The table lists formation energy, lattice parameter a and density for 9 crystals of space group P4mm that contain nitrogen. All values were calculated at the PBEsol level with VASP. Calculations of this kind do not show whether all of these crystals can be made. Some of them exist only on paper.

| crystal | formation energy (eV/atom) | a (Å) | density (g/cm³) |
|---|---|---|---|
| TaGaPb2N4 | −0.176 | 3.90 | 10.207 |
| Li2PbBiN | −0.042 | 3.33 | 7.795 |
| YAlInN3 | −0.820 | 3.30 | 6.253 |
| ZrNb5CN5 | −1.247 | 3.13 | 8.159 |
| HfNb5CN5 | −1.261 | 3.12 | 9.330 |
| Sc2Al2GaInN6 | −1.041 | 3.11 | 5.518 |
| TiNb5CN5 | −1.243 | 3.09 | 7.902 |
| Hf2TiVN4 | −1.733 | 3.08 | 10.311 |
| ScTiN2 | −2.000 | 3.07 | 4.928 |

Crystals with a higher formation energy mostly have a larger lattice parameter a as well. Compare Sc2Al2GaInN6 (formation energy −1.041 eV/atom, lattice parameter a 3.11 Å) with ZrNb5CN5 (formation energy −1.247 eV/atom, lattice parameter a 3.13 Å). Here the crystal with the higher formation energy has the smaller lattice parameter a.